Calculated density of states near the Fermi level and change in volume per atom of point defects in crystals that contain nitrogen

For 7 point defects in crystals that contain nitrogen, the density of states near the Fermi level and change in volume per atom were computed with r2SCAN. The program used was VASP 6.6.1. The table summarises the results.

\begin{tabular}{lrrrr}
\hline
crystal & crystal structure & defect & DOS within 0.4 eV of the Fermi level (states/eV per atom) & change in volume (\%) \\
\hline
HfTiVN3 & P3m1 & 8.33\% O & 0.49 & 0.516 \\
NbCrN & P4/nmm & 12.5\% Bi & 0.41 & 3.901 \\
Ti3CN2 & P-3m1 & Sn-doped, cell of 24 atoms & 0.39 & 2.904 \\
ZrTi2N3 & P-3m1 & Ta-doped, cell of 24 atoms & 0.38 & -1.108 \\
Ti4NbC2N3 & R3m & 8.33\% O & 0.36 & 0.232 \\
ZrWN2 & P-6 & 16.7\% Hf & 0.16 & -0.258 \\
ScN & rock salt & V-doped, cell of 32 atoms & 0.14 & -1.640 \\
\hline
\end{tabular}

There is a general tendency for the density of states near the Fermi level to be higher where the change in volume per atom is larger. The tendency does not hold for every pair. Compare NbCrN with 12.5% Bi and HfTiVN3 with 8.33% O: NbCrN with 12.5% Bi has the larger change in volume per atom (3.901 % against 0.516 %), while its density of states near the Fermi level is lower (0.41 states/eV per atom against 0.49 states/eV per atom). Of the crystals in the table, HfTiVN3 with 8.33% O has the highest density of states near the Fermi level, 0.49 states/eV per atom, and V-doped ScN has the lowest, 0.14 states/eV per atom.